Work function and density of states near the Fermi level across films that contain titanium

We calculated the work function and density of states near the Fermi level of 11 films that contain titanium with revPBE, using GPAW 26.7.0, and collect the values below. All crystals entered the calculations in structures previously relaxed with PBE.

```
crystal,crystal structure,film,work function (eV),DOS within 0.2 eV of the Fermi level (states/eV per atom)
TiN(001),rock salt,6.4 Å,2.746,0.40
Ti2NbN3(001),I4/mmm,6.5 Å,2.898,0.35
Ti2O3(0001),R-3c,4.7 Å,3.237,0.66
TiNiSi(001),P4/nmm,18.6 Å,3.334,0.54
TiSi(010),Cmmm,8.4 Å,3.462,0.86
TiSi2(001),Fddd,8.6 Å,3.550,0.80
HfTiSi2(010),P2_1/m,5.6 Å,3.825,0.50
TiMoGe2(010),P-6m2,9.1 Å,3.838,0.87
TiAlAs(010),Fdd2,4.4 Å,3.838,0.74
TiGe2(001),Fddd,6.6 Å,3.854,1.04
TiNiSi2(100),Pmn2_1,5.7 Å,4.314,0.72
```

The density of states near the Fermi level spans from 0.35 states/eV per atom for Ti2NbN3(001) to 1.04 states/eV per atom for TiGe2(001). As the density of states near the Fermi level grows, the work function tends to grow with it, though not in every case. An exception appears between TiSi(010) (density of states near the Fermi level 0.86 states/eV per atom, work function 3.462 eV) and TiNiSi2(100) (density of states near the Fermi level 0.72 states/eV per atom, work function 4.314 eV). The density of states near the Fermi level is higher for TiSi(010), but its work function is smaller.